# Results for crystals of space group Pm-3: lattice parameter a, elastic constant C44 and maximum zone-centre phonon frequency without LO shift

This table holds calculated lattice parameter a, elastic constant C44 and maximum zone-centre phonon frequency without LO shift for 10 crystals of space group Pm-3, obtained with SevenNet-0 in SevenNet 0.13.0.

| crystal | a (Å) | C44 (GPa) | max. phonon at Γ, no LO shift (cm⁻¹) |
|---|---|---|---|
| AlPtMo6 | 5.00 | 55.7 | 256.1 |
| Zr6ZnCu | 5.49 | 12.6 | 182.9 |
| Zr6ZnPt | 5.47 | 14.6 | 158.9 |
| Nb6GaPt | 5.21 | 38.1 | 185.4 |
| V6SnPb | 4.99 | 35.2 | 215.4 |
| Nb6GaPb | 5.29 | 40.6 | 176.2 |
| V6GeSn | 4.87 | 52.4 | 223.7 |
| Zr6ZnPd | 5.50 | 14.0 | 164.1 |
| Zr6ZnCo | 5.44 | 14.0 | 184.3 |
| V6SnSb | 4.95 | 48.3 | 217.7 |

- A higher maximum zone-centre phonon frequency without LO shift tended to go with a smaller lattice parameter a.
- AlPtMo6 and V6SnSb went against this. AlPtMo6 had the higher maximum zone-centre phonon frequency without LO shift, 256.1 cm⁻¹ against 217.7 cm⁻¹, but its lattice parameter a, 5.00 Å, was larger than the 4.95 Å of V6SnSb.
- At the top of the range in maximum zone-centre phonon frequency without LO shift stood AlPtMo6 with 256.1 cm⁻¹, and at the bottom Zr6ZnPt with 158.9 cm⁻¹.
- For the crystals that contain zirconium, 4 in all, the mean maximum zone-centre phonon frequency without LO shift came to 172.6 cm⁻¹. The others averaged 212.4 cm⁻¹.